Below are 10 crystals that contain tungsten with their degree of spin polarisation near the Fermi level, density of states near the Fermi level and net spin moment per atom. Every value comes from a PBE calculation in SIESTA 5.4.2. The structures used here come from an earlier relaxation with PBEsol.

```
crystal    structure  degree of spin polarisation (%)  DOS within 0.2 eV of the Fermi level (states/eV per atom)  net moment per atom (μB)
TiNi2W        P4/mmm                                1                                                       0.90                      0.05
Co3W        P6_3/mmc                               11                                                       0.68                      0.21
CrW2MoN4          Cm                               21                                                       0.56                      0.22
BaHfMnWO6      F-43m                               21                                                       0.47                      0.23
Cr2WMoN4        Pmm2                               25                                                       0.56                      0.30
Nb2CrWN4        Amm2                               64                                                       0.36                      0.19
Sr2CoWO6       Fm-3m                               99                                                       0.43                      0.30
Ba2CoWO6       Fm-3m                              100                                                       0.46                      0.30
Sr2CrWO6       Fm-3m                              100                                                       0.15                      0.20
Sr2FeWO6       Fm-3m                              100                                                       0.19                      0.40
```

- TiNi2W has the highest density of states near the Fermi level in the table, 0.90 states/eV per atom, and Sr2CrWO6 has the lowest, at 0.15 states/eV per atom.
- The density of states near the Fermi level and the degree of spin polarisation near the Fermi level tend to move in opposite directions: a higher density of states near the Fermi level usually comes with a lower degree of spin polarisation near the Fermi level.
- Compare Ba2CoWO6 with Nb2CrWN4: a higher density of states near the Fermi level for Ba2CoWO6 (0.46 states/eV per atom against 0.36 states/eV per atom) comes with a higher degree of spin polarisation near the Fermi level (100 % against 64 %).
- The 3 crystals that contain strontium have a mean density of states near the Fermi level of 0.26 states/eV per atom, the others one of 0.57 states/eV per atom.